For 15 crystals that contain scandium, the following table gives the volume per atom, maximum zone-centre phonon frequency without LO shift and minimum optical phonon frequency. These values come from calculations with PET-OMAD-S, carried out in UPET.

| crystal | volume per atom (Å³) | max. phonon at Γ, no LO shift (cm⁻¹) | min. optical phonon at Γ (cm⁻¹) |
|---|---|---|---|
| ScCdAg2 (Heusler) | 18.4 | 205 | 97.61 |
| Sc2GaPt (Heusler) | 17.7 | 231 | 61.72 |
| ScGeSbSe4 (I-4m2) | 24.2 | 253 | -98.78 |
| ScTaCd2As2 (F222) | 18.4 | 296 | 47.29 |
| Ba3Sc2S6 (I4/mmm) | 26.8 | 398 | 43.32 |
| Sc5PN4 (C2/m) | 12.5 | 571 | 134.54 |
| YScGaN3 (Imm2) | 11.7 | 579 | -161.51 |
| YSc3InN5 (Cm) | 12.1 | 614 | 114.52 |
| Sc5AlN6 (P31m) | 12.6 | 661 | 141.94 |
| Y2Sc2AlN5 (C2/m) | 12.0 | 666 | -53.66 |
| YScGa2N4 (P4/mmm) | 11.4 | 669 | -185.66 |
| Y2ScAlN4 (Cmmm) | 12.4 | 676 | -211.65 |
| Sc2In2BN5 (R3m) | 10.6 | 676 | -549.33 |
| YScBN3 (I4mm) | 11.6 | 1067 | -417.89 |
| ScBN2 (Cm) | 11.2 | 1720 | -387.06 |

On the whole, the maximum zone-centre phonon frequency without LO shift and the volume per atom move in opposite directions: where the maximum zone-centre phonon frequency without LO shift is higher, the volume per atom is mostly smaller, with some exceptions. A counterexample is provided by Ba3Sc2S6, whose maximum zone-centre phonon frequency without LO shift of 398 cm⁻¹ is higher than the 231 cm⁻¹ of Sc2GaPt, while its volume per atom (26.8 Å³) is nevertheless larger than the 17.7 Å³ of Sc2GaPt. The volume per atom ranges from 10.6 Å³ for Sc2In2BN5 up to 26.8 Å³ for Ba3Sc2S6, so these two crystals mark the smallest and the largest volume per atom in the table. Where a frequency in the table is negative, it should be read as an imaginary frequency. Such a mode tells us that the structure, as given here, is not stable. It should be kept in mind that such calculations say nothing about whether every one of these crystals can be made. Some of them are known only on paper.